# Calculated Debye temperature, shear modulus, Poisson's ratio and mean nearest-neighbour distance for crystals that contain titanium

The table covers 10 crystals that contain titanium. Its columns give the Debye temperature, shear modulus, Poisson's ratio and mean nearest-neighbour distance, computed with optB88-vdW in CP2K 2026.2.

| crystal | structure | elastic Debye temperature (K) | shear modulus (GPa) | Poisson's ratio | mean nearest-neighbour distance (Å) |
|---|---|---|---|---|---|
| TiTaC2 | P4/mmm | 697.2 | 213.98 | 0.2055 | 2.2014 |
| SrTiO3 | cubic perovskite | 682.5 | 113.37 | 0.2371 | 2.1299 |
| HfTiCN | P4/mmm | 672.9 | 197.23 | 0.1972 | 2.2102 |
| HfTiC2 | P4/mmm | 649.0 | 179.77 | 0.1994 | 2.2492 |
| Ba2TiSnO6 | Fm-3m | 539.2 | 99.21 | 0.2248 | 2.1935 |
| Ti3AuC | Pm-3m | 487.4 | 104.23 | 0.2515 | 2.2607 |
| TiRu | CsCl type | 481.6 | 106.41 | 0.2921 | 2.6647 |
| TiC | zinc blende | 479.1 | 42.70 | 0.3825 | 2.0474 |
| TiZn3 | Cu3Au type | 339.3 | 42.47 | 0.3101 | 2.7808 |
| TiPdSn | half-Heusler | 296.8 | 43.82 | 0.3298 | 2.7031 |

The Debye temperature ranges from 296.8 K for TiPdSn to 697.2 K for TiTaC2. Crystals with a higher Debye temperature tend to have a higher shear modulus as well. The rule is not strict. Ba2TiSnO6 is an exception. Its Debye temperature is higher than that of TiRu (539.2 K against 481.6 K). Yet its shear modulus is lower: 99.21 GPa against 106.41 GPa. 5 crystals in the table contain carbon. Their mean Debye temperature is 597.1 K. The rest average 467.9 K. SrTiO3 and HfTiCN have almost the same Debye temperature: 682.5 K and 672.9 K. Their shear modulus differs clearly, 113.37 GPa against 197.23 GPa.